I ran PBE calculations in VASP 6.6.1 on 12 point defects in crystals that contain rhenium to get their defect formation energy and density of states near the Fermi level. The table gives the results.

| crystal | crystal structure | defect | defect formation energy (eV) | DOS within 0.4 eV of the Fermi level (states/eV per atom) |
|---|---|---|---|---|
| ReMo | R-3m | Re-on-Mo antisite, cell of 32 atoms | −0.8 | 0.958 |
| TaVRe2O8 | Cmmm | Re vacancy, cell of 23 atoms | 1.2 | 0.389 |
| Na2Re2AsP | P4mm | P vacancy, +3% biaxial strain in the (001) plane, cell of 23 atoms | 3.6 | 0.604 |
| NbReSi | P-62m | Re-on-Si antisite (6-fold site), cell of 27 atoms | 2.7 | 0.578 |
| TiReGe | P-62m | Ge vacancy (6-fold site), cell of 26 atoms | 2.8 | 0.599 |
| Re2PbO6 | R-3m | O interstitial, cell of 28 atoms | −0.5 | 0.304 |
| Re3MoTe4S4 | R3m | Mo-on-Te antisite (next to 3 Re), cell of 24 atoms | 3.0 | 0.299 |
| NbReSi4 | C2/m | Nb vacancy, cell of 35 atoms | 3.7 | 0.216 |
| ReWO6 | P4/mmm | O vacancy (next to 2 W), cell of 31 atoms | 3.7 | 0.267 |
| Re | hcp | Re vacancy, cell of 35 atoms | 3.5 | 0.920 |
| ZrRe2 | P6_3/mmc | Zr vacancy, cell of 35 atoms | 4.3 | 0.876 |
| Mn5Pt2Re | P4/mmm | Pt vacancy (next to 12 Mn), cell of 31 atoms | 3.5 | 0.930 |

The Re-on-Mo antisite in ReMo has the highest density of states near the Fermi level in the table, 0.958 states/eV per atom, and the Nb vacancy in NbReSi4 the lowest, 0.216 states/eV per atom. I see no clear relation between the defect formation energy and the density of states near the Fermi level in this table. The 3 crystals that contain oxygen have a mean density of states near the Fermi level of 0.320 states/eV per atom, the others one of 0.664 states/eV per atom.

All defects here are neutral. Their energies refer to exchanging atoms with the pure elements.